Transverse speed of sound, shear modulus and lattice parameter b calculated for crystals of space group Pm that contain nitrogen

For 8 crystals of space group Pm that contain nitrogen, the transverse speed of sound, shear modulus and lattice parameter b are given in the following table. The values were obtained from calculations with MACE-MPA-0 in MACE 0.3.16.

<table>
<tr><th>crystal</th><th>transverse speed of sound (km/s)</th><th>shear modulus (GPa)</th><th>b (Å)</th></tr>
<tr><td>TaNbN2</td><td>2.99</td><td>98.4</td><td>2.974</td></tr>
<tr><td>Ta3Nb3C5N</td><td>2.75</td><td>77.6</td><td>3.025</td></tr>
<tr><td>Sc4GaIn3N8</td><td>4.01</td><td>99.3</td><td>3.232</td></tr>
<tr><td>AlGa3P2N2</td><td>3.19</td><td>44.4</td><td>3.462</td></tr>
<tr><td>AlGa2As2N</td><td>2.59</td><td>32.6</td><td>3.661</td></tr>
<tr><td>Al2InP2N</td><td>3.20</td><td>37.7</td><td>3.738</td></tr>
<tr><td>Al6As4PN</td><td>3.15</td><td>34.0</td><td>3.831</td></tr>
<tr><td>In3AsPN</td><td>2.20</td><td>26.8</td><td>4.017</td></tr>
</table>

In general, the shear modulus tends to be lower where the lattice parameter b is larger. This is a tendency, not a strict rule. The trend does not hold everywhere. Compared with TaNbN2, Sc4GaIn3N8 has a larger lattice parameter b (3.232 Å against 2.974 Å), but its shear modulus is higher (99.3 GPa against 98.4 GPa). The smallest lattice parameter b in this set, 2.974 Å, belongs to TaNbN2, and the largest lattice parameter b, 4.017 Å, belongs to In3AsPN. Calculations of this kind do not show whether all of these crystals can be made. Some of them exist only on paper.